**Calculated mean nearest-neighbour distance, ionisation energy and surface energy of films that contain oxygen**

This page gathers mean nearest-neighbour distance, ionisation energy and surface energy for 9 films that contain oxygen. None of these numbers are measured. They come from PBEsol calculations run in the unnamed code.

| crystal | crystal structure | film | mean nearest-neighbour distance (Å) | ionisation energy (eV) | surface energy (J/m²) |
|---|---|---|---|---|---|
| Mg3ZnO4(11-20) | R-3m | 4.5 Å | 2.0331 | 4.32 | 2.2 |
| Hf2N2O(100) | C2/m | 11.1 Å | 2.0742 | 4.80 | 1.7 |
| TiGeO4(100) | Cmmm | 9.6 Å | 1.8582 | 7.48 | 0.8 |
| Y2ZnNiO6(11-20) | R-3 | 8.1 Å | 1.9398 | 6.21 | 1.2 |
| ZrO2(100) | Pca2_1 | 13.1 Å | 2.0167 | 7.29 | 1.5 |
| HfO2(110) | P2_1/c | 3.6 Å | 1.9768 | 6.57 | 1.2 |
| Sr2ZrTiO6(100) | I4/m | 11.2 Å | 2.0412 | 6.17 | 1.1 |
| SrBiClO2(100) | Cmcm | 5.7 Å | 2.3592 | 6.11 | 0.8 |
| Ba4P2O(110) | Cmce | 9.7 Å | 2.7511 | 2.54 | 0.6 |

- If you compare pairs of crystals, the one with the larger mean nearest-neighbour distance mostly has the lower ionisation energy.
- Not every pair follows this. For ZrO2(100) the mean nearest-neighbour distance is 2.0167 Å and the ionisation energy is 7.29 eV. For Y2ZnNiO6(11-20) they are 1.9398 Å and 6.21 eV. So the larger mean nearest-neighbour distance here comes with the higher ionisation energy.
- Compare Mg3ZnO4(11-20) and ZrO2(100). Their mean nearest-neighbour distance is close (2.0331 Å versus 2.0167 Å), while their ionisation energy is not (4.32 eV versus 7.29 eV).
- The highest ionisation energy in the table belongs to TiGeO4(100) (7.48 eV). The lowest ionisation energy belongs to Ba4P2O(110) (2.54 eV).